We begin with a table of 11 crystals that contain aluminium and their formation energy and volume per atom. The values come from calculations with SevenNet-0, carried out in SevenNet.

| crystal | structure | formation energy (eV/atom) | volume per atom (Å³) |
|---|---|---|---|
| Sc3AlInN5 | R3m | −1.3087 | 11.104 |
| NbAlO4 | C2/m | −2.7957 | 12.214 |
| AlCu3 | P-3m1 | −0.0584 | 12.547 |
| AlCu | P4/nmm | −0.1912 | 13.505 |
| Ti4AlGaC2 | P-6m2 | −0.8160 | 13.874 |
| AlW3 | Fm-3m | −0.0910 | 15.711 |
| Al2Cu2Ag2Au3 | P3m1 | −0.1516 | 15.911 |
| Al9Rh2 | P2_1/c | −0.5294 | 16.275 |
| V4AlS8 | F-43m | −0.9840 | 17.632 |
| AlGa4P5 | Cm | −0.4707 | 20.878 |
| AlGa2InP4 | Cm | −0.4135 | 22.145 |

Of all the crystals listed, AlGa2InP4 has the largest volume per atom, at 22.145 Å³. The smallest volume per atom belongs to Sc3AlInN5, at 11.104 Å³. In this table the formation energy and the volume per atom show no clear relation to each other. The mean volume per atom is 18.966 Å³ for the 3 crystals that contain gallium, and 14.362 Å³ for those that do not.